Calculated layer spacing, mean nearest-neighbour distance and interlayer binding energy for 7 sheets that contain sulfur are tabulated here. Method: SevenNet-l3i5+D3(BJ), program: SevenNet.

| crystal | form | layer spacing (Å) | mean nearest-neighbour distance (Å) | binding energy of the two layers (J/m²) |
|---|---|---|---|---|
| MoSeS | parallel, S over a hollow | 6.098 | 2.4503 | 0.516 |
| GeSeS | turned 180°, Se over Se | 5.707 | 2.4773 | 0.340 |
| InS | parallel, S over In | 8.157 | 2.5317 | 0.252 |
| SnS2 | turned 180°, S over S | 6.550 | 2.5806 | 0.207 |
| Al2SeS | parallel, Se over S | 8.530 | 2.3881 | 0.146 |
| WS2 | turned 180°, S over S | 6.480 | 2.4108 | 0.405 |
| Ga2SeS | parallel, Se over S | 8.261 | 2.4117 | 0.212 |

Crystals with a larger layer spacing mostly have a lower interlayer binding energy. MoSeS and GeSeS run against this: MoSeS has the larger layer spacing (6.098 Å against 5.707 Å), yet its interlayer binding energy is higher, 0.516 J/m² against 0.340 J/m². SnS2 (layer spacing 6.550 Å, interlayer binding energy 0.207 J/m²) and WS2 (layer spacing 6.480 Å, interlayer binding energy 0.405 J/m²) match in layer spacing but not in interlayer binding energy.